Crystals of space group Pm-3m: mean nearest-neighbour distance and formation energy

The table lists the mean nearest-neighbour distance and formation energy of 8 crystals of space group Pm-3m. We calculate all values with PET-OMAD-S in UPET.

| crystal | mean nearest-neighbour distance (Å) | formation energy (eV/atom) |
|---|---|---|
| ZrHf3N4 | 2.25 | -1.9459 |
| Na3LiCl4 | 2.75 | -1.8184 |
| SrCa3Te4 | 3.19 | -1.6669 |
| La3ScAs4 | 3.00 | -1.3030 |
| Li4HI3 | 2.86 | -0.9534 |
| ZnCd3Te4 | 2.96 | -0.2200 |
| Te5Se3 | 3.01 | 0.0259 |
| Ge5As3 | 2.67 | 0.0921 |

We find no clear connection between the mean nearest-neighbour distance and the formation energy of these crystals. The mean nearest-neighbour distance is almost the same for La3ScAs4 (3.00 Å) and Te5Se3 (3.01 Å). Their formation energies, -1.3030 eV/atom and 0.0259 eV/atom, are clearly different.